Shear modulus, Debye temperature, Poisson's ratio and minimum optical phonon frequency of crystals of space group Amm2

Values of shear modulus, Debye temperature, Poisson's ratio and minimum optical phonon frequency for 11 crystals of space group Amm2 are given below. They were computed with UPET using PET-OMat-S.

| crystal | shear modulus (GPa) | elastic Debye temperature (K) | Poisson's ratio | min. optical phonon at Γ (cm⁻¹) |
|---|---|---|---|---|
| CuAg3Au2Sn2 | 11.3 | 127.66 | 0.4349 | 35 |
| Pd5PtSi2Ge | 44.8 | 280.58 | 0.3723 | 55 |
| Pd2Pt3RuSi3 | 64.8 | 313.09 | 0.3496 | 64 |
| Hf3NbO8 | 64.8 | 392.55 | 0.3307 | 83 |
| AlIn3BiAs3 | 21.6 | 210.82 | 0.2917 | 18 |
| TaRe2WP4 | 111.5 | 409.97 | 0.2790 | 78 |
| ZrHf2Cr3N6 | 112.6 | 534.51 | 0.2785 | 101 |
| Ti3VW2N6 | 158.6 | 643.88 | 0.2742 | 136 |
| Ga2In2SbP3 | 30.0 | 283.67 | 0.2714 | 37 |
| Si7C | 64.0 | 646.45 | 0.2273 | 86 |
| Nb2WCN2 | 221.7 | 687.01 | 0.2268 | 215 |

A higher minimum optical phonon frequency mostly goes with a higher shear modulus. Si7C and TaRe2WP4 do not follow this tendency. The minimum optical phonon frequency of Si7C is higher (86 cm⁻¹ vs. 78 cm⁻¹), yet its shear modulus is lower than that of TaRe2WP4 (64.0 GPa vs. 111.5 GPa).

Some of these crystals exist only on paper. Calculations of this kind cannot show which of them can be made.